Listed here are 6 point defects in crystals that contain silver, each with its outward shift of the neighbours, maximum shift of a host atom and maximum atomic spin moment as calculated in VASP at the PBEsol level.

```
crystal    crystal structure                                                        defect  mean outward shift of neighbours (Å)  max. shift of a host atom (Å)  max. spin moment of an atom (μB)
Ta8Ag2O21               C2/m                     O vacancy (site 6 of 8), cell of 30 atoms                                  0.21                            0.2                             0.446
AgPS3                   C2/m                            S-on-Ag antisite, cell of 30 atoms                                  0.15                            0.6                             0.185
LiTa2AgO6                 R3                    Ta vacancy (site 2 of 2), cell of 39 atoms                                  0.13                            1.2                             0.288
Eu2CuAgP2              P-6m2                                  Cu vacancy, cell of 23 atoms                                  0.07                            0.1                             6.532
Ni7Ag                  Fm-3m  Ag-on-Ni antisite (next to 2 Ag and 10 Ni), cell of 32 atoms                                  0.06                            0.1                             0.590
Eu2Ag2AsP              P-6m2                    Ag vacancy (next to 3 P), cell of 23 atoms                                 -0.02                            0.1                             6.550
```

The maximum atomic spin moment and the outward shift of the neighbours broadly move in opposite directions here, with a larger maximum atomic spin moment typically paired with a smaller outward shift of the neighbours. The O vacancy in Ta8Ag2O21 and the S-on-Ag antisite in AgPS3 break the pattern: the O vacancy in Ta8Ag2O21 has the larger maximum atomic spin moment of the two (0.446 μB versus 0.185 μB), and still its outward shift of the neighbours (0.21 Å) is larger than that of the S-on-Ag antisite in AgPS3 (0.15 Å).